## Films with (001) faces: calculated density of states near the Fermi level and surface energy

The table lists the density of states near the Fermi level and surface energy of 11 films with (001) faces, calculated with PBEsol in VASP.

```
crystal        crystal structure    film  DOS within 0.2 eV of the Fermi level (states/eV per atom)  surface energy (J/m²)
TiAlW(001)                  Fmm2  14.0 Å                                                       1.11                    2.3
ZrN(001)               rock salt  13.7 Å                                                       0.30                    1.6
Ta2WSi6(001)                C222  13.0 Å                                                       0.60                    2.5
Ni2CuRu2(001)               C2/m  10.8 Å                                                       1.49                    3.5
InN(001)               rock salt   9.3 Å                                                       0.17                    0.9
Fe2MoB4(001)                Immm  18.7 Å                                                       0.51                    2.7
Mn2CoO3(001)                Immm   8.9 Å                                                       0.78                    1.5
Zr2TaC2N(001)             I4/mmm  20.5 Å                                                       0.29                    1.8
Co(001)                      fcc  12.1 Å                                                       1.16                    2.9
CoCu(001)                   P2/m  14.2 Å                                                       0.96                    2.0
Co2Ni2Cu(001)               Immm  12.4 Å                                                       1.14                    2.9
```

As a rule, though not always, a higher density of states near the Fermi level comes with a higher surface energy. CoCu(001) does not follow this pattern: its density of states near the Fermi level is higher than that of Fe2MoB4(001) (0.96 states/eV per atom against 0.51 states/eV per atom), yet its surface energy is lower (2.0 J/m² against 2.7 J/m²). The same departure is seen for Mn2CoO3(001) relative to Zr2TaC2N(001), where Mn2CoO3(001) has the higher density of states near the Fermi level (0.78 states/eV per atom against 0.29 states/eV per atom) and yet a surface energy that is lower (1.5 J/m² versus 1.8 J/m²).